## Survey of crystals of space group Fm-3m that contain chlorine with respect to band gap and lattice parameter a

This section reports calculated band gap and lattice parameter a for 12 crystals of space group Fm-3m that contain chlorine. All values were obtained with vdW-DF-cx as implemented in SIESTA.

```
crystal,band gap (eV),a (Å)
K3LaCl6,4.6,11.37
Cs2AgBiCl6,1.7,10.77
Cs2AgSbCl6,1.3,10.67
Cs2LiLaCl6,4.7,10.64
Cs2InAgCl6,0.9,10.48
Cs2AgAsCl6,1.1,10.39
Cs2SnCl6,2.2,10.38
Rb2TeCl6,2.4,10.24
Rb2SnCl6,2.0,10.10
Rb2SeCl6,2.1,9.99
Rb2TiCl6,2.1,9.88
Rb2WCl6,0.0,9.82
```

At the two ends of the range in lattice parameter a are Rb2WCl6, with 9.82 Å, and K3LaCl6, with 11.37 Å. No clear relation between the lattice parameter a and the band gap can be seen in this table. For Cs2AgSbCl6 and Cs2LiLaCl6, the lattice parameter a values of 10.67 Å and 10.64 Å are nearly equal, whereas the band gap values of 1.3 eV and 4.7 eV are not.